For 10 films that contain silver I computed the surface energy and mean nearest-neighbour distance with MACE-MPA-0. The calculations were carried out in MACE, and the table summarizes the results.

| crystal | crystal structure | film | surface energy (J/m²) | mean nearest-neighbour distance (Å) |
|---|---|---|---|---|
| InAgGe2O6(11-20) | R-3 | 10.4 Å | 0.415 | 1.9171 |
| Cd2AgAuSb2(11-20) | R3m | 4.7 Å | 0.338 | 2.7611 |
| Mg2Ag5(001) | C2/m | 13.2 Å | 0.923 | 2.8720 |
| Ag2O(111) | Pn-3m | 8.3 Å | 0.506 | 2.0987 |
| Zn2Ag(10-10) | P6_3/mmc | 13.1 Å | 0.742 | 2.6377 |
| Al3Ag(001) | C2/m | 5.0 Å | 0.637 | 2.6687 |
| Al2NiAg(11-20) | R-3m | 5.6 Å | 1.075 | 2.4851 |
| CoAgO2(11-20) | P6_3/mmc | 7.2 Å | 0.953 | 1.9360 |
| ScAg(110) | CsCl type | 14.6 Å | 1.051 | 2.9137 |
| CoAg(11-20) | R-3m | 8.1 Å | 0.921 | 2.4985 |

The surface energies and mean nearest-neighbour distances in the table do not vary together in any evident manner. The crystals InAgGe2O6(11-20) and CoAgO2(11-20) have nearly the same mean nearest-neighbour distance, 1.9171 Å and 1.9360 Å, yet their surface energies differ clearly, 0.415 J/m² against 0.953 J/m².